Table of work function, density of states near the Fermi level and surface energy for films with (100) faces

Below are the work function, density of states near the Fermi level and surface energy for 20 films with (100) faces. I computed every value with PBE in CP2K.

```
crystal	crystal structure	film	work function (eV)	DOS within 0.2 eV of the Fermi level (states/eV per atom)	surface energy (J/m²)
IrO2(100)	rutile	4.5 Å	6.037	0.963	1.9
CoWP(100)	Pnma	5.8 Å	4.938	1.166	2.9
NiSi(100)	Pnma	5.1 Å	4.799	0.750	2.1
NiAs2(100)	Pnnm	7.0 Å	4.782	0.513	1.2
NbVAsP(100)	Imm2	6.6 Å	4.688	0.882	2.2
Al5Co2Rh3(100)	C2/m	12.0 Å	4.542	0.455	2.2
WMoSi4(100)	C2/m	15.7 Å	4.541	0.309	2.4
VWSi4(100)	C2/m	3.9 Å	4.540	1.179	2.3
Co3PdGe4(100)	C2/m	5.8 Å	4.400	0.880	1.7
ZrPtGe2(100)	Pmn2_1	6.2 Å	4.321	0.497	1.1
AlNiPdBi(100)	Pmn2_1	8.3 Å	4.295	0.529	0.9
TiAl4Mo(100)	P2/m	18.3 Å	4.290	0.539	1.6
MgNi2AgGe2(100)	Pmn2_1	6.1 Å	4.280	0.538	1.1
TiAlPdAs(100)	Pmn2_1	9.0 Å	4.155	0.756	1.3
LaAl3Ag(100)	I4mm	8.7 Å	3.938	0.591	1.1
Hf3Ge2(100)	P4/mbm	10.8 Å	3.925	0.853	2.1
TiSi2(100)	Fddd	7.2 Å	3.909	0.638	2.1
TaMo(100)	Cmmm	9.7 Å	3.854	1.268	3.3
TiMoC(100)	I-4m2	4.3 Å	3.828	0.693	2.0
ZrHfCN(100)	Pmn2_1	8.1 Å	3.407	0.456	2.7
```

The work function of IrO2(100), 6.037 eV, is the largest work function here, while that of ZrHfCN(100), 3.407 eV, is the smallest work function. Sorting by the density of states near the Fermi level does not bring the work function into any recognisable order. For Al5Co2Rh3(100) and ZrHfCN(100) the density of states near the Fermi level is almost the same (0.455 states/eV per atom, 0.456 states/eV per atom). The work function is not: 4.542 eV for Al5Co2Rh3(100), 3.407 eV for ZrHfCN(100).